Below are 16 tantalum vacancies with their maximum shift of a host atom, defect formation energy and outward shift of the neighbours, each calculated with PET-MAD-S 1.6 using UPET 0.3.1.

```
crystal	crystal structure	defect	max. shift of a host atom (Å)	defect formation energy (eV)	mean outward shift of neighbours (Å)
TaMoSe4	–	Ta vacancy, sheet, cell of 35 atoms	0.5	5.880	-0.257
Ba3TiTa2O9	P-3m1	Ta vacancy, cell of 44 atoms	0.3	0.140	0.248
TaGe2	P6_222	Ta vacancy, cell of 26 atoms	0.2	2.227	-0.051
ZrTaC2	P4/mmm	Ta vacancy, cell of 31 atoms	0.2	5.749	0.103
Ta5As4	I4/m	Ta vacancy (13-fold site), cell of 26 atoms	0.1	0.880	-0.022
TaSiC2	R3m	Ta vacancy, cell of 27 atoms	0.1	3.844	0.080
TaSi2	P6_222	Ta vacancy, cell of 26 atoms	0.1	2.322	-0.046
TaNb2N3	P-6m2	Ta vacancy, cell of 23 atoms	0.1	3.196	0.109
Ta4As3P	C2	Ta vacancy (site 1 of 3), cell of 31 atoms	0.1	2.044	-0.052
TaWN2	P-6m2	Ta vacancy, cell of 35 atoms	0.1	-0.975	0.067
Ta8C5	R-3m	Ta vacancy (4-fold site), cell of 25 atoms	0.1	5.019	0.004
TiTa2NbC4	R3m	Ta vacancy (site 2 of 2), cell of 31 atoms	0.1	4.546	0.018
TaSn2	I4/mcm	Ta vacancy, cell of 23 atoms	0.1	1.460	-0.035
TaW2N3	P-6m2	Ta vacancy, cell of 23 atoms	0.1	-0.423	0.068
Ta2WMoP4	Amm2	Ta vacancy (site 1 of 2), cell of 23 atoms	0.1	2.319	-0.055
TaC	rock salt	Ta vacancy, cell of 31 atoms	0.1	3.768	-0.007
```

The outward shift of the neighbours ranges from -0.257 Å for the Ta vacancy in TaMoSe4 to 0.248 Å for the Ta vacancy in Ba3TiTa2O9. Knowing the defect formation energy of a crystal in this table says little about its outward shift of the neighbours.

Defect energies are given for neutral defects, with atoms exchanged with the pure elements.